## Crystals of space group R3m: effective electron mass and minimum direct gap

This table contains 10 crystals of space group R3m. Their effective electron mass and minimum direct gap were computed with GLLB-SC in GPAW. The crystal structures had previously been relaxed with PBE+D3(BJ). The mean atomic mass follows from the composition and is therefore not a calculated result.

| crystal | electron mass (mₑ) | mean atomic mass (u) | minimum direct gap (eV) |
|---|---|---|---|
| Bi2Te2Se | 0.131 | 150.4 | 0.9 |
| Bi2Te2S | 0.164 | 141.0 | 1.2 |
| Zn2PI | 0.196 | 72.2 | 1.8 |
| ZnSiN2 | 0.261 | 30.4 | 1.9 |
| Sb2TeSeS | 0.322 | 96.4 | 0.9 |
| CaMgPBr | 0.473 | 43.8 | 4.0 |
| CaMgPCl | 0.482 | 32.7 | 3.9 |
| WS2 | 0.543 | 82.7 | 2.3 |
| YInSe2S | 0.640 | 78.7 | 2.8 |
| ScBiTeSe2 | 0.912 | 107.9 | 2.3 |

A larger effective electron mass is in general accompanied by a larger minimum direct gap. One departure is seen for ScBiTeSe2, whose effective electron mass of 0.912 mₑ is larger than the 0.473 mₑ of CaMgPBr, while its minimum direct gap of 2.3 eV is smaller than the 4.0 eV of CaMgPBr. Whether each of these crystals can actually be made is not established by such calculations. Some of them are known only on paper.